What follows is a table of 7 crystals of four elements together with their volume per atom, formation energy, density and effective electron mass. The values are not measured but calculated, using PBEsol as implemented in VASP.

```json
[
  {"crystal": "Mg3ZnSi4O12", "structure": "C2", "volume per atom (Å³)": 10.94, "formation energy (eV/atom)": -2.7620, "density (g/cm³)": 3.4, "electron mass (mₑ)": 0.44},
  {"crystal": "Ca3Ti2SnO9", "structure": "P4/mmm", "volume per atom (Å³)": 11.94, "formation energy (eV/atom)": -2.8630, "density (g/cm³)": 4.4, "electron mass (mₑ)": 0.59},
  {"crystal": "Ca2NbAlO6", "structure": "Fm-3m", "volume per atom (Å³)": 11.22, "formation energy (eV/atom)": -3.0892, "density (g/cm³)": 4.4, "electron mass (mₑ)": 0.79},
  {"crystal": "ZnAgAsO4", "structure": "I-4", "volume per atom (Å³)": 14.60, "formation energy (eV/atom)": -1.0900, "density (g/cm³)": 5.1, "electron mass (mₑ)": 0.33},
  {"crystal": "Cs3Rb3Au2Ge8", "structure": "Pmm2", "volume per atom (Å³)": 33.81, "formation energy (eV/atom)": -0.2709, "density (g/cm³)": 5.0, "electron mass (mₑ)": 0.55},
  {"crystal": "ZrSn2PbO8", "structure": "Cmm2", "volume per atom (Å³)": 12.84, "formation energy (eV/atom)": -1.9679, "density (g/cm³)": 7.2, "electron mass (mₑ)": 0.26},
  {"crystal": "Rh3IrSb4Se4", "structure": "R3", "volume per atom (Å³)": 19.58, "formation energy (eV/atom)": -0.5717, "density (g/cm³)": 9.2, "electron mass (mₑ)": 0.32}
]
```

Of the crystals listed, Rh3IrSb4Se4 has the highest density, 9.2 g/cm³, and Mg3ZnSi4O12 the lowest, at 3.4 g/cm³. A tendency can be seen between the two properties, in that a higher density usually comes with a smaller effective electron mass. A departure from this tendency is seen for Ca3Ti2SnO9 and Mg3ZnSi4O12. Of the two, Ca3Ti2SnO9 has the higher density, 4.4 g/cm³ compared with 3.4 g/cm³, whereas its effective electron mass, 0.59 mₑ, is larger than the 0.44 mₑ of Mg3ZnSi4O12. With respect to density, ZnAgAsO4 and Cs3Rb3Au2Ge8 are almost alike, at 5.1 g/cm³ and 5.0 g/cm³, yet the effective electron mass is 0.33 mₑ for the one and 0.55 mₑ for the other.